# Computed change in volume per atom and distance to the site's neighbours of selected point defects in crystals that contain mercury

We calculated the change in volume per atom and distance to the site's neighbours of 18 point defects in crystals that contain mercury with PBEsol, using VASP. The table shows the results.

| crystal | crystal structure | defect | change in volume (%) | mean distance to neighbours (Å) |
|---|---|---|---|---|
| Cs2Hg3S4 | Ibam | 25% Ba | -1.2 | 3.2287 |
| CdHg5Te6 | P1 | Bi-doped, cell of 24 atoms | -1.3 | 3.1019 |
| PrCdHg2 | Heusler | 12.5% Al | -1.2 | 3.0730 |
| CdHgTeSe | R3m | Br-doped, cell of 28 atoms | 2.3 | 3.0250 |
| Hg2AsI | R3m | Te-doped, cell of 28 atoms | 2.1 | 2.8471 |
| Hg3Te2Br2 | I2_13 | Bi-doped, cell of 28 atoms | 2.2 | 2.7893 |
| KHgSb | P6_3/mmc | 25% Se | -3.5 | 2.7861 |
| Mg4HgS5 | R3m | Cl-doped, cell of 30 atoms | 1.8 | 2.7675 |
| Hg4TeS3 | P-4m2 | 25% Bi | 7.6 | 2.6990 |
| Hg8Te7Se | Pmm2 | 6.25% Al | -0.1 | 2.6708 |
| Zn3Hg2Te3S2 | R3m | Ga-doped, cell of 30 atoms | 0.9 | 2.6705 |
| HgZnTe2 | P3m1 | Sb-doped, cell of 36 atoms | -0.7 | 2.6143 |
| CdHgTeS | P3m1 | 25% V, +0.8% biaxial strain in the (0001) plane | -1.2 | 2.5452 |
| Cu2HgGeS4 | I-42m | 25% Cd | 6.8 | 2.5229 |
| AgHgAsS3 | Cc | 25% Li | -4.3 | 2.4918 |
| HgCdSe2 | P3m1 | Zn-doped, cell of 32 atoms | -1.4 | 2.4860 |
| CaHgSO | P6_3mc | 25% F, +1.6% biaxial strain in the (0001) plane | 2.6 | 2.4572 |
| ZnHgSeS | P3m1 | As-doped, cell of 36 atoms | -0.3 | 2.4000 |

No clear connection between the distance to the site's neighbours and the change in volume per atom can be seen in this table. The distance to the site's neighbours is almost equal for Bi-doped Hg3Te2Br2 and KHgSb with 25% Se, at 2.7893 Å and 2.7861 Å, while the change in volume per atom differs clearly, at 2.2 % and -3.5 %.